**Values of formation energy and mean nearest-neighbour distance for crystals that contain silver**

Values of formation energy and mean nearest-neighbour distance are given for 8 crystals that contain silver. They were obtained from PBEsol+D3(BJ) calculations run in GPAW 26.7.0. Mean atomic mass: computed from the formula, independent of the calculations.

| crystal | structure | formation energy (eV/atom) | mean nearest-neighbour distance (Å) | mean atomic mass (u) |
|---|---|---|---|---|
| Ag2AuSb | P-3m1 | 0.09 | 2.828 | 133.6 |
| Ag2AuSn | P-3m1 | 0.02 | 2.843 | 132.9 |
| InAg2Au | P-3m1 | 0.00 | 2.842 | 131.9 |
| CdAg2Au | P-3m1 | -0.05 | 2.859 | 131.3 |
| Ag3IO | Pm-3m | -0.09 | 2.431 | 93.3 |
| AlAgTe2 | I-42d | -0.20 | 2.630 | 97.5 |
| AgHF2 | R-3m | -1.19 | 1.464 | 36.7 |
| SrAgO2 | P4/mmm | -1.61 | 2.216 | 56.9 |

A higher formation energy mostly goes with a higher mean atomic mass in these crystals. Counter to this, Ag3IO combines a higher formation energy than AlAgTe2 (-0.09 eV/atom against -0.20 eV/atom) with a lower mean atomic mass (93.3 u against 97.5 u). The formation energy is highest for Ag2AuSb and lowest for SrAgO2, at 0.09 eV/atom and -1.61 eV/atom respectively.